### Crystals of space group Pm and their calculated mean nearest-neighbour distance and density

For 18 crystals of space group Pm, we calculated the mean nearest-neighbour distance and density with MACE-MPA-0, using MACE 0.3.16, and collect the results in the following table.

```
crystal          mean nearest-neighbour distance (Å)  density (g/cm³)
Mn2Rh2Pb3Sb                                     2.71             9.85
Ba4Ge2Te3Se4S                                   2.67             4.91
In8As5P3                                        2.62             5.05
Mg3Cd2Hg5TeSeS8                                 2.56             5.39
Zr4Ti3TaSi8                                     2.53             5.82
HfTa3Si4                                        2.51            11.13
Ti5Ni4Pt4Ge3                                    2.50            10.45
Al3Ga2InAs6                                     2.49             4.45
Mg2Zn2SeS3                                      2.42             3.25
Si16Ge2SnPb                                     2.39             3.43
CoCuSiGe                                        2.32             6.99
CoNi3Si2Ge2                                     2.32             7.12
Lu4S3O3                                         2.29             7.60
ScGaIn2N4                                       2.06             5.70
AlIn3N4                                         2.04             6.08
ZrZnAl2N4                                       1.94             4.51
Hf2SiGeO8                                       1.91             7.57
CdGeH2O4                                        1.42             5.52
```

The density ranges from 3.25 g/cm³ for Mg2Zn2SeS3 to 11.13 g/cm³ for HfTa3Si4. In this table, the density and the mean nearest-neighbour distance show no clear relation to each other. Averaged over the 3 crystals that contain selenium, the density is 4.52 g/cm³. For the others, the mean is 6.75 g/cm³. Although the density of Al3Ga2InAs6 (4.45 g/cm³) is close to that of ZrZnAl2N4 (4.51 g/cm³), the two differ clearly in mean nearest-neighbour distance, with 2.49 Å and 1.94 Å.